## Summary of longitudinal speed of sound, elastic constant C12, formation energy and mean nearest-neighbour distance in crystals that contain boron

This table covers 8 crystals that contain boron. Their longitudinal speed of sound, elastic constant C12, formation energy and mean nearest-neighbour distance were calculated in UPET at the PET-MAD-S 1.6+D3(BJ) level.

```
crystal	longitudinal speed of sound (km/s)	C12 (GPa)	formation energy (eV/atom)	mean nearest-neighbour distance (Å)
GaCu2BSe4 (I-4)	4.69	60.8	-0.3714	2.2009
GaBP2 (R3m)	7.68	51.7	-0.2553	2.0652
Al2BP2N (P3m1)	8.84	37.9	-0.5962	1.9493
B6Sb (R-3m)	9.24	123.2	-0.0271	1.8018
GaBPN (P3m1)	8.39	77.5	-0.5509	1.7747
B2PN (P-4m2)	12.59	68.7	-0.4858	1.7446
Al2GaBN4 (I-42m)	10.02	159.7	-1.2118	1.7183
GaBN2 (P-4m2)	9.75	62.8	-0.7240	1.6997
```

The highest longitudinal speed of sound in the table belongs to B2PN (12.59 km/s), the lowest to GaCu2BSe4 (4.69 km/s). As the longitudinal speed of sound rises, the mean nearest-neighbour distance mostly drops, though not in every case. Despite a longitudinal speed of sound of 12.59 km/s, higher than the 9.75 km/s of GaBN2, B2PN has a mean nearest-neighbour distance of 1.7446 Å, which is larger than the 1.6997 Å of GaBN2.